### Calculated formation energy and elastic constant C44 of crystals of four elements

This table contains 12 crystals of four elements and their formation energy and elastic constant C44, each calculated with PBE in Quantum ESPRESSO 7.5.

```
crystal,structure,formation energy (eV/atom),C44 (GPa)
RbScCdN2,P-4m2,-0.345,2.8
Cs2Rb2PI,R-3m,-0.672,4.0
Cs2CdCl2F2,I4/mmm,-2.039,5.2
AlInCu2S4,P-3m1,-0.522,5.4
NaLaSbI,P4/mmm,-1.178,11.2
MgZn2CdS4,P3m1,-0.915,19.9
BaIn2SbP,P6_3mc,-0.524,23.3
AlInCu2O4,P-3m1,-1.484,26.2
BaSrSO,P4/mmm,-2.179,26.6
Cd4SiSnO8,F-43m,-1.427,39.0
AlB2AsP2,P3m1,-0.176,73.2
TaNbAl2Fe4,R-3m,-0.396,132.4
```

The formation energy and the elastic constant C44 show no clear relation in this table.